The table lists the maximum zone-centre phonon frequency without LO shift and elastic constant C12 of 14 crystals that contain gold. All values were calculated with PBEsol in the unnamed code.

| crystal | structure | max. phonon at Γ, no LO shift (cm⁻¹) | C12 (GPa) |
|---|---|---|---|
| LiAgAuSn | F-43m | 290.1 | 87 |
| Zr4AgAu | P4/mmm | 208.7 | 70 |
| YAu | CsCl type | 104.5 | 79 |
| InAuSn | I4/mmm | 159.0 | 68 |
| Li4CuAuSb2 | R3m | 381.8 | 42 |
| InAu2Pd | P3m1 | 203.2 | 116 |
| Ag2AuSn | P3m1 | 162.7 | 92 |
| Cu3AuSn4 | P-3m1 | 231.2 | 83 |
| InAu2PdSb | P3m1 | 152.3 | 92 |
| InAu2 | I4/mcm | 174.0 | 105 |
| AuRu | WC type | 209.9 | 227 |
| InAgAuPd | P3m1 | 192.9 | 108 |
| Al2CoAu | Heusler | 297.9 | 161 |
| AuPt7 | Fm-3m | 199.9 | 245 |

The elastic constant C12 gives no useful guide to the maximum zone-centre phonon frequency without LO shift for these crystals.